Calculations with PBE in SIESTA 5.4.2 were carried out for 10 crystals that contain platinum, and the resulting densities of states near the Fermi level are collected in the table. All structures were relaxed with PBEsol before these calculations were carried out. The mean atomic mass in the table is not a result of the calculations but follows directly from the formula.

```
crystal,structure,DOS within 0.2 eV of the Fermi level (states/eV per atom),mean atomic mass (u)
Al5Ni4Pt,P4/mmm,0.414,56.48
TiNi2PtSi4,Pm,0.472,59.08
Ni3PtSiGe3,Pm,0.326,77.14
Pd2Pt2Si3Ge,Pm,0.267,94.99
Pd5PtGe3,Amm2,0.236,105.01
PdPt3Si3Ge,Pm,0.234,106.07
Cu2AgPt,R-3m,0.322,107.51
CoNi2Pt2,Imm2,1.245,113.30
ZnCd2Pt,P4/mmm,0.361,121.32
PtRu2,Immm,0.785,132.41
```

In this set of crystals, density of states near the Fermi level and mean atomic mass do not appear to be related in any clear way.